The table below lists the calculated maximum zone-centre phonon frequency without LO shift, minimum optical phonon frequency and mean nearest-neighbour distance of 9 crystals of space group Cmmm. All values were obtained with PET-OMAD-S in UPET.

<table>
<tr><th>crystal</th><th>max. phonon at Γ, no LO shift (cm⁻¹)</th><th>min. optical phonon at Γ (cm⁻¹)</th><th>mean nearest-neighbour distance (Å)</th></tr>
<tr><td>CrW2O9</td><td>907.4</td><td>-627.9</td><td>1.849</td></tr>
<tr><td>Re2MoO9</td><td>854.3</td><td>39.5</td><td>1.871</td></tr>
<tr><td>ScWO4</td><td>814.4</td><td>135.2</td><td>1.971</td></tr>
<tr><td>ZrHfSi2</td><td>333.4</td><td>-55.0</td><td>2.710</td></tr>
<tr><td>SrHfCu8Ge2</td><td>311.5</td><td>56.0</td><td>2.524</td></tr>
<tr><td>Na2PbPBr</td><td>228.1</td><td>-35.2</td><td>2.831</td></tr>
<tr><td>K2PbPBr</td><td>214.4</td><td>28.7</td><td>2.996</td></tr>
<tr><td>Rb2PbPBr</td><td>196.8</td><td>28.6</td><td>3.042</td></tr>
<tr><td>Ta5Nb</td><td>183.6</td><td>62.6</td><td>2.832</td></tr>
</table>

There is a broad tendency for the maximum zone-centre phonon frequency without LO shift to be lower in crystals whose mean nearest-neighbour distance is larger. An exception is ZrHfSi2: its mean nearest-neighbour distance is larger than that of SrHfCu8Ge2 (2.710 Å against 2.524 Å), yet its maximum zone-centre phonon frequency without LO shift is higher (333.4 cm⁻¹ against 311.5 cm⁻¹). Of all the entries, Rb2PbPBr reaches the largest mean nearest-neighbour distance, 3.042 Å, whereas CrW2O9 shows the smallest, 1.849 Å. A negative entry among the phonon frequencies listed here denotes an imaginary frequency, and its presence shows that the crystal is not stable in the given structure. It should be kept in mind that the calculations say nothing about whether each of these crystals can actually be made, and some are known only on paper.